Below are 12 point defects in crystals that contain oxygen with their maximum shift of a host atom and outward shift of the neighbours. I computed every value in UPET 0.3.1 at the PET-OMat-S level.

```
crystal    crystal structure                                                              defect  max. shift of a host atom (Å)  mean outward shift of neighbours (Å)
MgBe3O4                   Cm                          Be vacancy (site 1 of 3), cell of 31 atoms                          0.364                                 0.279
InNi2SbO6                 R3                                        Sb vacancy, cell of 39 atoms                          0.291                                 0.236
ScGaO3                   R32                                        Ga vacancy, cell of 39 atoms                          0.273                                 0.227
SrTiO3      cubic perovskite                                        Ti vacancy, cell of 39 atoms                          0.122                                 0.082
AlPO4                    I-4  O vacancy, −1% biaxial strain in the (001) plane, cell of 47 atoms                          0.689                                -0.295
LaGd3O6                   Pm                          Gd vacancy (site 2 of 3), cell of 29 atoms                          0.503                                 0.270
MgZn2O3                 P3m1                   Zn-on-Mg antisite (site 2 of 2), cell of 36 atoms                          0.046                                 0.020
LiAlSn2O6                 R3                          Sn vacancy (site 1 of 2), cell of 39 atoms                          0.685                                 0.202
TiNbO4                  Pmma                                 Ti-on-Nb antisite, cell of 24 atoms                          0.080                                -0.038
Sr2ScVO6                I4/m                                  V-on-Sr antisite, cell of 30 atoms                          0.788                                -0.058
Cu5Ag3O4                P2/m                          Cu vacancy (8-fold site), cell of 23 atoms                          0.102                                -0.022
ZrO2                I4_1/amd                                        Zr vacancy, cell of 29 atoms                          0.352                                 0.211
```

Knowing the maximum shift of a host atom of a crystal in this table tells little about its outward shift of the neighbours. The maximum shift of a host atom hardly differs between the O vacancy in AlPO4 and the Sn vacancy in LiAlSn2O6, at 0.689 Å and 0.685 Å, yet the outward shift of the neighbours is -0.295 Å for the O vacancy in AlPO4 and 0.202 Å for the Sn vacancy in LiAlSn2O6.